These are calculated values, not measured ones: Poisson's ratio and elastic constant C13 for 6 crystals of space group P-6m2, computed with PET-MAD-S 1.6 using UPET 0.3.1. Unlike the other columns, the mean atomic mass comes from the formula, not from the calculations.

| crystal | Poisson's ratio | mean atomic mass (u) | C13 (GPa) |
|---|---|---|---|
| V2SiAs2S2 | 0.32 | 49.13 | 48.6 |
| SiGe | 0.24 | 50.36 | 29.7 |
| Ca2Cu2AsP | 0.21 | 52.19 | 32.2 |
| Na6BiAs | 0.29 | 52.73 | 4.8 |
| Cs3Br2Cl | 0.31 | 99.00 | 9.2 |
| RhRu3 | 0.28 | 101.53 | 149.6 |

Sorting by mean atomic mass does not put the Poisson's ratio in any recognizable order. A close match in mean atomic mass does not mean a close Poisson's ratio. Ca2Cu2AsP and Na6BiAs have 52.19 u and 52.73 u, but 0.21 and 0.29. The extremes of the Poisson's ratio are V2SiAs2S2 at 0.32 and Ca2Cu2AsP at 0.21.